A table of volume per atom, shear modulus, elastic constant C13 and elastic constant C44 for crystals that contain arsenic

This table gives calculated values of volume per atom, shear modulus, elastic constant C13 and elastic constant C44 for 12 crystals that contain arsenic. The calculations were done with GFN1-xTB in tblite 0.8.0.

```
crystal      structure  volume per atom (Å³)  shear modulus (GPa)  C13 (GPa)  C44 (GPa)
Al4AsP3          P-4m2                 21.45                 35.2      54.09         46
B5As2P3            R3m                 12.40                133.3      55.75        121
Al4In3As3P4        R3m                 23.32                 21.8      42.88         18
AlGa7Sb2As6         R3                 22.69                 30.1      37.77         31
Ga4InAs5           I-4                 24.21                 27.0      47.22         34
Al2GaAs3         I-4m2                 22.44                 28.4      51.31         38
B4SbAs2P           R3m                 13.60                114.6      57.83        100
Al3Ga4As6P       I-4m2                 22.87                 30.6      46.70         40
Ga3InAsP3         P3m1                 23.38                 34.7      36.70         28
Al2AsP           I-42d                 21.45                 33.8      54.60         46
Ga3In3AsP5        P3m1                 24.38                 25.7      42.88         21
Al3In3AsP5        P3m1                 23.85                 26.4      41.27         21
```

In most cases, a crystal whose elastic constant C44 is higher also has a higher shear modulus. Compare Al2GaAs3 with Ga3InAsP3. Although Al2GaAs3 has the higher elastic constant C44 of the two (38 GPa and 28 GPa), its shear modulus of 28.4 GPa is lower than the 34.7 GPa of Ga3InAsP3. The highest elastic constant C44 in this table is that of B5As2P3, 121 GPa, while the lowest is that of Al4In3As3P4, 18 GPa.